The table below lists the elastic constant C12 and formation energy of 12 crystals that contain indium, all calculated with PET-OMat-S in UPET 0.3.1.

| crystal | structure | C12 (GPa) | formation energy (eV/atom) |
|---|---|---|---|
| In2AgAuPd2 | P-6m2 | 132 | -0.2636 |
| InFeCuMo | P4mm | 99 | 0.3831 |
| InNiCuPd | F-43m | 149 | -0.1854 |
| InCu2Ag | F-43m | 97 | 0.0846 |
| AlGa4InAs6 | P3m1 | 39 | -0.3206 |
| Y2ScInN4 | R3m | 100 | -1.2926 |
| Al2In2CoAu | R-3m | 45 | -0.2261 |
| InCo6BiN2 | P4/mmm | 118 | 0.0828 |
| AlGa2In3As6 | P31m | 36 | -0.2764 |
| InNi2BiSb2 | R3m | 53 | -0.0762 |
| InCuAg2 | I4/mmm | 103 | 0.0187 |
| InBP2 | P-4m2 | 49 | 0.0506 |

A plot of the elastic constant C12 against the formation energy would show the points scattered without a clear trend. If we split the table into the 4 crystals that contain copper and the remaining ones, the mean formation energy is 0.0752 eV/atom for the first group and -0.2903 eV/atom for the second.